## The density, minimum optical phonon frequency and volume per atom of crystals of space group I4/mmm

For this part of the work we calculated the density, minimum optical phonon frequency and volume per atom of 11 crystals of space group I4/mmm, using LDA as implemented in VASP 6.6.1, and the results are collected in the table below.

| crystal | density (g/cm³) | min. optical phonon at Γ (cm⁻¹) | volume per atom (Å³) |
|---|---|---|---|
| Li2As2C | 2.30 | 37.35 | 25.375 |
| NaZn2In2 | 6.12 | 41.77 | 20.821 |
| Al4CuMo | 4.35 | 56.60 | 17.020 |
| Th2TeN2 | 9.82 | 71.58 | 20.965 |
| Li2P2C | 1.28 | 78.36 | 22.726 |
| Zr2Au | 10.47 | 94.89 | 20.062 |
| ZrTi4N5 | 6.04 | 140.92 | 9.705 |
| Sc2AlN3 | 4.34 | 151.22 | 10.137 |
| TaW2 | 19.05 | 163.02 | 15.944 |
| WGe2 | 12.33 | 172.35 | 14.773 |
| Al2Ru | 6.39 | 256.31 | 13.431 |

There is a general tendency for the volume per atom to be smaller where the minimum optical phonon frequency is higher, even if not every crystal follows it. Against this trend, WGe2 combines a higher minimum optical phonon frequency than ZrTi4N5 (172.35 cm⁻¹ versus 140.92 cm⁻¹) with a volume per atom that is larger (14.773 Å³ versus 9.705 Å³).

Likewise, Li2P2C does not follow the pattern when set beside NaZn2In2. Its minimum optical phonon frequency is higher (78.36 cm⁻¹ compared with 41.77 cm⁻¹), while its volume per atom is larger (22.726 Å³ compared with 20.821 Å³). Of all the entries, Al2Ru shows the highest minimum optical phonon frequency, namely 256.31 cm⁻¹, and Li2As2C the lowest, namely 37.35 cm⁻¹.